**Survey of surface energy and density of states at the Fermi level across films with (001) faces**

The table below lists the surface energy and density of states at the Fermi level of 7 films with (001) faces, calculated with PBE in VASP.

| crystal | crystal structure | film | surface energy (J/m²) | DOS at the Fermi level (states/eV per atom) |
|---|---|---|---|---|
| Ag2Pd(001) | Immm | 8.6 Å | 0.96 | 0.28 |
| NbC(001) | rock salt | 13.5 Å | 1.34 | 0.32 |
| Al9Ir2(001) | P2_1/c | 13.1 Å | 1.64 | 0.33 |
| Ni2SiGe(001) | P2_1/m | 17.3 Å | 1.33 | 0.34 |
| TiWO4(001) | P-42_1m | 11.6 Å | 1.34 | 0.51 |
| Cr2NiTe4(001) | C2/m | 17.9 Å | 0.85 | 0.81 |
| Ni(001) | fcc | 15.8 Å | 2.22 | 1.80 |

For the crystals listed, density of states at the Fermi level and surface energy appear to be unrelated, at least in any clear way. Of all entries, Ni(001) has the highest density of states at the Fermi level and Ag2Pd(001) the lowest density of states at the Fermi level, at 1.80 states/eV per atom and 0.28 states/eV per atom respectively. The mean density of states at the Fermi level is 0.98 states/eV per atom for the 3 entries that contain nickel and 0.36 states/eV per atom for all other entries.